**Calculated values of mean nearest-neighbour distance, density and maximum atomic spin moment for crystals that contain scandium**

We calculated the mean nearest-neighbour distance, density and maximum atomic spin moment of 8 crystals that contain scandium with PBEsol, running GPAW 26.7.0, and the values are set out in the table below. Unlike the other columns, the mean atomic mass was not calculated but taken from the chemical formula.

```
crystal,structure,mean nearest-neighbour distance (Å),density (g/cm³),max. spin moment of an atom (μB),mean atomic mass (u)
ScNi3,Cu3Au type,2.5838,7.52,0.231,55
ScHfMn4,F-43m,2.5700,9.06,0.497,74
Sc4MnZnSe8,F-43m,2.5213,4.74,4.047,67
Ce2YScO6,P3m1,2.2299,6.28,0.822,51
ScRuBi2O6,R3,2.0987,8.62,0.736,66
ScTa2VO8,Imm2,1.9755,7.11,1.680,49
ScCrF5,Immm,1.9554,3.20,3.471,27
Sc2FeSbO6,Cm,1.9270,3.77,3.764,36
```

In most cases, a crystal with a larger maximum atomic spin moment than another had a lower density. This did not hold for Sc4MnZnSe8 and ScCrF5. The maximum atomic spin moment of Sc4MnZnSe8 was larger (4.047 μB against 3.471 μB), while its density was higher (4.74 g/cm³ against 3.20 g/cm³). The values of the density spanned the range between ScCrF5, with 3.20 g/cm³, and ScHfMn4, with 9.06 g/cm³.